The electron–phonon coupling constant, formation energy and c-axis phonon-limited resistivity at 300 K of 9 crystals of space group I4/mmm are listed below. They were computed with the unnamed code, using r2SCAN.

```
crystal	electron–phonon coupling λ	formation energy (eV/atom)	c-axis phonon-limited resistivity at 300 K (μΩ cm)
ZrH2	0.212	-0.637	14
VMo2	0.236	-0.134	5
TaSi2	0.304	-0.373	12
BaRh2As2	0.517	-0.942	44
HfCo2Si2	0.221	-0.702	7
Hf2TaC3	0.498	-1.031	14
Nb2Mo3	0.266	-0.132	6
CaCo2Ge2	0.167	-0.411	9
ZrHf3N4	0.918	-1.897	19
```

At the top of the range in formation energy stands Nb2Mo3, with -0.132 eV/atom. At the bottom stands ZrHf3N4, with -1.897 eV/atom. Crystals with a higher formation energy mostly have a lower c-axis phonon-limited resistivity at 300 K. There are exceptions. TaSi2 does not fit the pattern when set beside HfCo2Si2. Its formation energy is higher (-0.373 eV/atom against -0.702 eV/atom). Its c-axis phonon-limited resistivity at 300 K is higher (12 μΩ cm against 7 μΩ cm).